Each row gives Fermi velocity, lattice parameter a, density of states near the Fermi level and density for one of 10 crystals of the CsCl type. The values come from r2SCAN+SOC calculations in the unnamed code.

```
crystal  mean Fermi velocity (×10⁵ m/s)  a (Å)  DOS within 0.2 eV of the Fermi level (states/eV per atom)  density (g/cm³)
AlCu                               9.12  2.956                                                      0.288            5.819
LaAl                               5.32  3.811                                                      0.302            4.977
AlCo                               3.21  2.823                                                      0.357            6.338
NbMo                               8.73  3.219                                                      0.548            9.398
BaZn                               6.27  4.079                                                      0.744            4.959
AlRu                               5.72  2.982                                                      0.748            8.021
LaCd                               2.94  3.931                                                      1.324            6.869
NbRu                               3.23  3.159                                                      1.475           10.219
VRu                                3.16  2.986                                                      1.556            9.479
ThLa                               3.29  4.096                                                      2.110            8.961
```

NbRu has the highest density in the table, at 10.219 g/cm³. BaZn has the lowest, at 4.959 g/cm³. A higher density of states near the Fermi level tends to go with a higher density. This is a tendency, not a strict rule. Compare LaCd with NbMo. The density of states near the Fermi level is 1.324 states/eV per atom for LaCd and 0.548 states/eV per atom for NbMo. The density is 6.869 g/cm³ for LaCd and 9.398 g/cm³ for NbMo, so LaCd has the lower density despite its higher density of states near the Fermi level. Splitting the table, the 3 crystals that contain ruthenium average 9.240 g/cm³ in density. The others average 6.760 g/cm³. The density of states near the Fermi level is 0.744 states/eV per atom for BaZn and 0.748 states/eV per atom for AlRu, almost equal. The density, however, is 4.959 g/cm³ and 8.021 g/cm³.